Calculations with PBEsol+D3 in SIESTA give the effective hole mass and band gap of the 6 crystals that contain mercury listed below. All calculations start from structures that had been relaxed with PBEsol.

\begin{tabular}{lrr}
\hline
crystal & hole mass (mₑ) & band gap (eV) \\
\hline
MgCdHgSe3 (P3m1) & 0.13 & 0.383 \\
MgCdHgTe3 (P3m1) & 0.13 & 0.561 \\
Cd7HgSe8 (Cm) & 0.15 & 0.496 \\
MgZnHgTe3 (Cm) & 0.18 & 0.796 \\
Cd7HgS8 (Cm) & 0.31 & 1.069 \\
Cd7HgTe8 (Cm) & 0.15 & 0.602 \\
\hline
\end{tabular}

Averaged over the 3 crystals that contain magnesium, the effective hole mass is 0.15 mₑ. For the remaining crystals it is 0.20 mₑ. The effective hole mass and the band gap tend to rise together: a larger effective hole mass usually comes with a larger band gap. Compare Cd7HgSe8 with MgCdHgTe3: a larger effective hole mass for Cd7HgSe8 (0.15 mₑ against 0.13 mₑ) comes with a smaller band gap (0.496 eV against 0.561 eV).